**Calculated maximum shift of a host atom, defect formation energy and outward shift of the neighbours for hafnium vacancies**

Entries: 11 hafnium vacancies. Columns: maximum shift of a host atom, defect formation energy and outward shift of the neighbours, as calculated with PET-OMat-S in UPET.

```
crystal     crystal structure                                                                  defect  max. shift of a host atom (Å)  defect formation energy (eV)  mean outward shift of neighbours (Å)
Hf2Ti2NbN5               Imm2                              Hf vacancy (site 1 of 2), cell of 49 atoms                          0.141                           2.4                                 0.046
Zr2Hf2N3                  R3m                              Hf vacancy (3-fold site), cell of 27 atoms                          0.102                           2.6                                 0.048
KLiHfN2                 P-4m2                                            Hf vacancy, cell of 29 atoms                          0.768                          10.2                                 0.407
Hf2CoCu                P4/mmm                                            Hf vacancy, cell of 31 atoms                          0.259                           1.8                                 0.166
HfCoSi                   Imm2  Hf vacancy, −0.75% biaxial strain in the (110) plane, cell of 23 atoms                          1.054                           1.4                                -0.933
Hf4BC3                  Pm-3m                              Hf vacancy (next to 6 C), cell of 31 atoms                          0.121                           9.0                                 0.121
HfTiN                  Pmn2_1                                            Hf vacancy, cell of 23 atoms                          0.154                           3.5                                 0.080
HfAlNi                  P-62m                                            Hf vacancy, cell of 26 atoms                          0.403                           3.0                                -0.052
HfTaNbC3                 Imm2                                            Hf vacancy, cell of 29 atoms                          0.102                           5.5                                 0.025
Hf4C3N                  Pm-3m                      Hf vacancy (next to 4 C and 2 N), cell of 31 atoms                          0.110                           6.5                                 0.104
ZrHfN2                 P4/mmm   Hf vacancy, −0.8% biaxial strain in the (001) plane, cell of 31 atoms                          0.103                           2.3                                 0.066
```

No clear link between the maximum shift of a host atom and the defect formation energy is visible here.

Neutral defects only, with the pure elements as the source and sink of atoms.